**Table of minimum direct gaps: crystals that contain selenium**

This table collects 8 crystals that contain selenium. Their minimum direct gaps were calculated with GPAW 26.7.0 at the PBE level. The structures used here were relaxed beforehand with rev-vdW-DF2. The mean atomic mass column needs no calculation of its own, since the formula fixes it.

| crystal | minimum direct gap (eV) | mean atomic mass (u) |
|---|---|---|
| SnPbTeSe (Pmn2_1) | 0.594 | 133 |
| W2TeSe3 (P3m1) | 1.130 | 122 |
| WMo3Te6Se2 (P3m1) | 0.669 | 116 |
| Mo4Te6SeS (Pm) | 0.671 | 105 |
| GeSnTeSe (Pmc2_1) | 0.688 | 99 |
| Sn2SeS (Pmn2_1) | 0.788 | 87 |
| SnPSe3 (C2/m) | 0.520 | 77 |
| GeSe (Pnma) | 0.890 | 76 |

We see no clear connection between mean atomic mass and minimum direct gap across these crystals. Averaged over the 4 crystals that contain tin, the minimum direct gap is 0.647 eV. For the remaining crystals it is 0.840 eV.